## Table of effective hole mass and in-plane Young's modulus for single layers

Here I collect 10 single layers and give their effective hole mass and in-plane Young's modulus, each calculated with PBEsol using VASP 6.6.1.

\begin{tabular}{lrr}
\hline
crystal & hole mass (mₑ) & in-plane Young's modulus (N/m) \\
\hline
GeO & 6.6 & 28.94 \\
WSe2 & 0.4 & 125.30 \\
BiSbTeSe2 & 0.6 & 57.62 \\
Bi2Te3 & 0.5 & 50.71 \\
CdSnSe2 & 0.7 & 28.30 \\
HgSnSe2 & 0.7 & 25.81 \\
PbTe & 0.4 & 47.72 \\
BiSbS3 & 0.7 & 71.99 \\
W2SeS3 & 0.4 & 142.16 \\
ScGeSbTe4 & 0.2 & 83.44 \\
\hline
\end{tabular}

Crystals with a larger effective hole mass mostly have a lower in-plane Young's modulus. The tendency does not hold for BiSbS3 and PbTe. The effective hole mass of BiSbS3 is 0.7 mₑ and that of PbTe is 0.4 mₑ, but the in-plane Young's modulus of BiSbS3, 71.99 N/m, is higher than the 47.72 N/m of PbTe. Of all the crystals here, GeO has the largest effective hole mass (6.6 mₑ), while ScGeSbTe4 has the smallest (0.2 mₑ).